# Calculated densities of states near the Fermi level of crystals that contain cobalt

The table below lists the densities of states near the Fermi level of 18 crystals that contain cobalt, as calculated with LDA (VWN) in FLEUR MaX-R8.1. The underlying structures are those obtained from an earlier relaxation with PBEsol. The column for mean atomic mass follows from the formula of each crystal and does not depend on the calculations.

```
crystal             DOS within 0.2 eV of the Fermi level (states/eV per atom)  mean atomic mass (u)
CoAuSn8 (C222)                                                          0.388                 120.6
Co2Pt2SiGe (P3m1)                                                       0.725                 101.5
TiAlCoPt (P4mm)                                                         0.871                  82.2
CoRh (WC type)                                                          1.423                  80.9
Co3NiCu3Hg (P-6m2)                                                      0.918                  78.3
CoPdGe2 (P2_1)                                                          0.509                  77.7
Co2NiRu2 (R3m)                                                          1.324                  75.7
Fe5Co3NiPt (P4mm)                                                       0.950                  71.0
HfCo2Si2 (I4/mmm)                                                       0.508                  70.5
Al3CoRh4 (P3m1)                                                         0.681                  68.9
Co3RuSi2Ge2 (Cm)                                                        0.585                  59.9
Co2PtSi6 (P-3m1)                                                        0.255                  53.5
Al2CoCu3 (P4mm)                                                         0.418                  50.6
CoP (Pnma)                                                              0.516                  45.0
CoNi3Si4 (R3)                                                           0.281                  43.4
Co2NiSi6 (I4/mmm)                                                       0.245                  38.3
Co2NiSi6 (P-3m1)                                                        0.229                  38.3
CoNi2Si6 (I4/mmm)                                                       0.155                  38.3
```

A higher density of states near the Fermi level is usually accompanied by a higher mean atomic mass in this table. Not every pair follows the trend. Fe5Co3NiPt, whose density of states near the Fermi level is higher than that of CoAuSn8 (0.950 states/eV per atom versus 0.388 states/eV per atom), has a mean atomic mass of 71.0 u, which is lower than the 120.6 u found for CoAuSn8. A mean density of states near the Fermi level of 0.373 states/eV per atom is found for the 8 entries that contain silicon, against 0.800 states/eV per atom for the rest of the table. At the upper end of the range of densities of states near the Fermi level stands CoRh with 1.423 states/eV per atom, and at the lower end CoNi2Si6 with 0.155 states/eV per atom.